**Calculated lattice parameter a, density and formation energy of crystals of space group I-4m2**

We calculate the lattice parameter a, density and formation energy of 9 crystals of space group I-4m2 with RPBE in VASP 6.6.1, and the following table reports the results.

| crystal | a (Å) | density (g/cm³) | formation energy (eV/atom) |
|---|---|---|---|
| ScVSi2O8 | 6.49 | 3.71 | -2.40 |
| ZrHf2NbN4 | 4.55 | 10.55 | -1.39 |
| ZrHf2TaN4 | 4.54 | 12.14 | -1.34 |
| Hf2TiNbN4 | 4.48 | 10.21 | -1.35 |
| ZrHfSiGeO8 | 6.77 | 5.82 | -2.66 |
| ZrHfSi2O8 | 6.70 | 5.55 | -2.99 |
| ZrHfGe2O8 | 6.81 | 6.08 | -2.36 |
| Na2LaLuO4 | 4.72 | 5.79 | -2.62 |
| ZrHf2TiN4 | 4.52 | 9.91 | -1.54 |

A higher formation energy tends to go with a higher density in this table. Compare ScVSi2O8 with ZrHfSiGeO8. The formation energy of ScVSi2O8 is higher (-2.40 eV/atom against -2.66 eV/atom), while its density is lower (3.71 g/cm³ against 5.82 g/cm³). ZrHf2TaN4 shows the highest formation energy in the table (-1.34 eV/atom), while ZrHfSi2O8 shows the lowest (-2.99 eV/atom). The calculations say nothing about whether all of these crystals can be made. Some of them are purely hypothetical.